**Survey of substitution energy, distance to the site's neighbours and change in volume per atom across point defects in crystals that contain copper**

The table below gives the substitution energy, distance to the site's neighbours and change in volume per atom of 7 point defects in crystals that contain copper, calculated with PET-OMAD-S+D3(BJ) in UPET.

| crystal | crystal structure | defect | substitution energy (eV) | mean distance to neighbours (Å) | change in volume (%) |
|---|---|---|---|---|---|
| CuInS2 | I-42d | Se-doped, cell of 32 atoms | 1.847 | 2.63 | 1.7 |
| InCuSe2 | I-42d | Ag-doped, cell of 40 atoms | 0.241 | 2.56 | 1.2 |
| Cu2ZnSnS4 | I-42m | In-doped, cell of 32 atoms | 0.874 | 2.47 | 2.1 |
| ZnCu2GeS4 | I-42m | In-doped, cell of 40 atoms | -0.195 | 2.43 | 1.2 |
| Cu2ZnSnSe4 | I-4 | Al-doped, cell of 32 atoms | -0.197 | 2.41 | 2.3 |
| GaInCu2O4 | P-3m1 | Sn-doped, cell of 32 atoms | 1.136 | 2.12 | 2.8 |
| Ga3InCu4O8 | P2/m | Sn-doped, cell of 32 atoms | 1.538 | 2.09 | 2.9 |

At 2.63 Å, the distance to the site's neighbours of Se-doped CuInS2 exceeds that of every other entry, and at 2.09 Å, the distance to the site's neighbours of Sn-doped Ga3InCu4O8 is below all the rest. On balance, a larger change in volume per atom goes with a smaller distance to the site's neighbours in this set. Se-doped CuInS2 and In-doped ZnCu2GeS4 illustrate an exception: the change in volume per atom of Se-doped CuInS2 (1.7 %) is larger than that of In-doped ZnCu2GeS4 (1.2 %), but the distance to the site's neighbours of Se-doped CuInS2 (2.63 Å) is larger than that of In-doped ZnCu2GeS4 (2.43 Å). A mean distance to the site's neighbours of 2.51 Å is found for the 3 crystals that contain sulfur, and one of 2.29 Å for those that do not.